Calculated mean nearest-neighbour distance, maximum zone-centre phonon frequency without LO shift and band gap of crystals that contain gallium

We begin with a table of 10 crystals that contain gallium. It shows the mean nearest-neighbour distance, maximum zone-centre phonon frequency without LO shift and band gap of each crystal, calculated in VASP with r2SCAN.

| crystal | mean nearest-neighbour distance (Å) | max. phonon at Γ, no LO shift (cm⁻¹) | band gap (eV) |
|---|---|---|---|
| GaNi (CsCl type) | 2.4916 | 214.3 | 0.00 |
| ZrGa3 (Cu3Au type) | 2.8933 | 224.7 | 0.00 |
| MnGa (P4/mmm) | 2.6746 | 247.1 | 0.00 |
| ThGa2 (I4_1/amd) | 2.7032 | 264.5 | 0.00 |
| TiGa (P4/mmm) | 2.7982 | 273.0 | 0.00 |
| Ga2TeSeS (Cc) | 2.3879 | 355.4 | 2.24 |
| Al2GaAsP2 (Imm2) | 2.3867 | 440.2 | 1.77 |
| GaIn5As2N4 (P31m) | 2.1926 | 583.8 | 0.00 |
| YGaN2 (I4_1/amd) | 2.0499 | 646.5 | 2.09 |
| NbGaO4 (I-4m2) | 1.9672 | 679.5 | 2.22 |

There is a general tendency for the maximum zone-centre phonon frequency without LO shift to be lower where the mean nearest-neighbour distance is larger. Not every crystal fits this picture. For TiGa the mean nearest-neighbour distance is 2.7982 Å, which is larger than the 2.4916 Å of GaNi, but for GaNi the maximum zone-centre phonon frequency without LO shift is 214.3 cm⁻¹, and that of TiGa, 273.0 cm⁻¹, is higher. The mean nearest-neighbour distance ranges from 1.9672 Å for NbGaO4 to 2.8933 Å for ZrGa3.